Table of degree of spin polarisation near the Fermi level, net spin moment per atom and density of states near the Fermi level for crystals that contain silicon

The table lists the degree of spin polarisation near the Fermi level, net spin moment per atom and density of states near the Fermi level of 8 crystals that contain silicon, all calculated with WC in FLEUR MaX-R8.1. Before these calculations, all structures were relaxed with PBEsol.

```
crystal,degree of spin polarisation (%),net moment per atom (μB),DOS within 0.2 eV of the Fermi level (states/eV per atom)
VFe2Si (Heusler),80.8,0.2,0.93
Cr3Si (Fm-3m),1.9,0.2,0.85
CoSi (CsCl type),55.0,0.2,0.88
VPdPtSi (Pmc2_1),29.6,0.3,0.83
TaFeSi2Pb2 (C2/m),24.1,0.4,0.59
Fe2ReSi (Heusler),64.5,0.7,0.74
Fe2Si (P-3m1),58.5,0.7,0.56
Gd2SiGe (Amm2),26.3,3.6,0.69
```

The density of states near the Fermi level and the net spin moment per atom broadly run against each other: crystals whose density of states near the Fermi level is higher mostly have a smaller net spin moment per atom. The tendency fails for Fe2ReSi relative to TaFeSi2Pb2: the density of states near the Fermi level is higher for Fe2ReSi (0.74 states/eV per atom, as against 0.59 states/eV per atom), whereas the net spin moment per atom is larger (0.7 μB, as against 0.4 μB). Of the crystals in the table, VFe2Si has the highest density of states near the Fermi level, at 0.93 states/eV per atom, and Fe2Si the lowest, at 0.56 states/eV per atom.